For 9 crystals of four elements I calculated density and mean nearest-neighbour distance with PBEsol. The runs were done in the unnamed plane-wave code, and the results are in the table. The average atomic mass column is taken from the chemical formula, not computed.

| crystal | mean atomic mass (u) | density (g/cm³) | mean nearest-neighbour distance (Å) |
|---|---|---|---|
| TiV2MoN4 (P3m1) | 37.7 | 6.948 | 2.0742 |
| Ba2SrTi3O9 (P-3m1) | 43.3 | 5.862 | 2.1326 |
| Al6CoNiRu (Imm2) | 42.3 | 4.566 | 2.4415 |
| YScGaN3 (P3m1) | 40.9 | 5.869 | 2.2373 |
| CoPdSiGe (Pm) | 66.5 | 8.176 | 2.3318 |
| InNiAu2Sn2 (Immm) | 134.1 | 11.578 | 2.7372 |
| Ti2VWO8 (Cmmm) | 38.2 | 6.047 | 1.9323 |
| LaGdCuO4 (I4mm) | 60.5 | 7.597 | 2.1431 |
| AlIn4Sb3As2 (R3m) | 100.1 | 5.382 | 2.6780 |

Sorting by mean atomic mass roughly sorts by mean nearest-neighbour distance as well, with a higher mean atomic mass usually meaning a larger mean nearest-neighbour distance. Compare Ba2SrTi3O9 with YScGaN3: mean atomic mass 43.3 u against 40.9 u, so Ba2SrTi3O9 has the higher mean atomic mass. Its mean nearest-neighbour distance, 2.1326 Å, is still smaller than the 2.2373 Å of YScGaN3. LaGdCuO4 and Al6CoNiRu are another exception: LaGdCuO4 has the higher mean atomic mass (60.5 u against 42.3 u), yet its mean nearest-neighbour distance is smaller (2.1431 Å against 2.4415 Å).